The ionisation energy and band gap of films with (11-20) faces

Here we report calculated ionisation energy and band gap for 9 films with (11-20) faces. All values come from LDA calculations run in SIESTA. The geometries used throughout were relaxed beforehand with HSE06, a different method from the one used for the properties.

| crystal | crystal structure | film | ionisation energy (eV) | band gap (eV) |
|---|---|---|---|---|
| ZnInAsTe(11-20) | R3m | 8.6 Å | 5.211 | 1.1 |
| Mg3N2(11-20) | R-3c | 8.1 Å | 2.748 | 0.6 |
| ZnHgS2(11-20) | R3m | 4.0 Å | 6.137 | 2.2 |
| CuScO2(11-20) | R-3m | 4.8 Å | 4.399 | 2.1 |
| ZnInAsSe(11-20) | R3m | 8.3 Å | 5.447 | 1.3 |
| MgSnPbSe3(11-20) | P3m1 | 8.3 Å | 4.881 | 1.3 |
| Zn2Cd2SeS3(11-20) | R3m | 10.0 Å | 5.936 | 1.8 |
| BaMg2As2(11-20) | P-3m1 | 6.7 Å | 3.668 | 0.6 |
| RbGaSbH(11-20) | P3m1 | 4.4 Å | 3.809 | 1.3 |

The ionisation energy and the band gap largely go together in this set: a higher ionisation energy usually comes with a larger band gap. ZnInAsSe(11-20) and CuScO2(11-20) run against this pattern. ZnInAsSe(11-20) has the higher ionisation energy (5.447 eV vs. 4.399 eV), and still its band gap, 1.3 eV, is smaller than the 2.1 eV found for CuScO2(11-20).